Defect formation energy and maximum gap near the Fermi level of germanium vacancies

This brief covers 12 germanium vacancies. For each, it gives defect formation energy and maximum gap near the Fermi level. The values come from PBE calculations run in GPAW 26.7.0.

```
crystal    crystal structure                                      defect  defect formation energy (eV)  max. gap near the Fermi level (eV)
MgGeSeS                  R3m                Ge vacancy, cell of 27 atoms                           0.7                                1.29
GeO2                    Pa-3                Ge vacancy, cell of 23 atoms                           5.1                                0.91
TiGeO4                  Cmmm                Ge vacancy, cell of 23 atoms                          10.3                                1.51
GeSeS                      –         Ge vacancy, sheet, cell of 47 atoms                           1.8                                0.35
Ge5Te4S                   Cm  Ge vacancy (site 2 of 5), cell of 29 atoms                           0.4                                0.68
Mg2GeSnO6                 R3                Ge vacancy, cell of 39 atoms                          10.8                                2.09
KAgGeF6                F-43m                Ge vacancy, cell of 35 atoms                           9.3                                3.13
SiGeO4                  P2/c                Ge vacancy, cell of 23 atoms                          10.0                                2.65
Ge2SiN4                   Cc  Ge vacancy (site 2 of 2), cell of 27 atoms                           7.6                                1.59
HfGeO4                I4_1/a                Ge vacancy, cell of 23 atoms                          10.6                                3.39
Si2GeO6                   C2                Ge vacancy, cell of 35 atoms                          12.2                                3.44
SiGe5N8                  I-4  Ge vacancy (site 2 of 2), cell of 27 atoms                           7.6                                1.10
```

The defect formation energy and the maximum gap near the Fermi level tend to rise together. Crystals with a higher defect formation energy mostly have a larger maximum gap near the Fermi level. Compare the Ge vacancy in GeO2 with the Ge vacancy in MgGeSeS. The defect formation energy of the Ge vacancy in GeO2 is higher, at 5.1 eV against 0.7 eV. The maximum gap near the Fermi level of the Ge vacancy in GeO2 is smaller, at 0.91 eV against 1.29 eV. This breaks the trend. The tendency also breaks for the Ge vacancy in TiGeO4 and the Ge vacancy in KAgGeF6. The Ge vacancy in TiGeO4 leads in defect formation energy with 10.3 eV to 9.3 eV. Its maximum gap near the Fermi level of 1.51 eV is nonetheless smaller than the 3.13 eV found for the Ge vacancy in KAgGeF6. The largest maximum gap near the Fermi level belongs to the Ge vacancy in Si2GeO6, at 3.44 eV. The smallest belongs to the Ge vacancy in GeSeS, at 0.35 eV. Each defect is neutral. Its energy counts atoms as exchanged with the pure elements.